### Calculated surface energy and mean nearest-neighbour distance of films that contain chromium

The surface energy and mean nearest-neighbour distance given here for 11 films that contain chromium were calculated, with PET-OMat-S as the method and UPET 0.3.1 as the code.

```
crystal,crystal structure,film,surface energy (J/m²),mean nearest-neighbour distance (Å)
TaCr2(10-10),P6_3/mmc,4.2 Å,3.14,2.447
CrB(001),Cmcm,7.2 Å,3.89,1.944
Zr4CrN5(010),Immm,6.8 Å,1.06,2.205
CrFe4(100),C2/m,5.7 Å,2.74,2.357
CrSi(001),P2_13,4.5 Å,1.80,2.302
CrAl(001),P4/nmm,11.6 Å,1.10,2.509
TiCrC2(11-20),R-3m,4.4 Å,2.74,1.990
CrAlCo2(110),Heusler,6.0 Å,2.31,2.399
CrNiTe2(11-20),P-3m1,4.0 Å,0.22,2.588
CrPtTe2(11-20),P-3m1,4.2 Å,0.16,2.676
CrSb(10-10),NiAs type,7.0 Å,0.90,2.710
```

The surface energy ranges from 0.16 J/m² for CrPtTe2(11-20) to 3.89 J/m² for CrB(001). As a rule, the mean nearest-neighbour distance tends to be smaller where the surface energy is higher. An example that does not fit is TaCr2(10-10), whose surface energy (3.14 J/m²) is higher than that of Zr4CrN5(010) (1.06 J/m²), although its mean nearest-neighbour distance (2.447 Å) is larger than that of Zr4CrN5(010) (2.205 Å).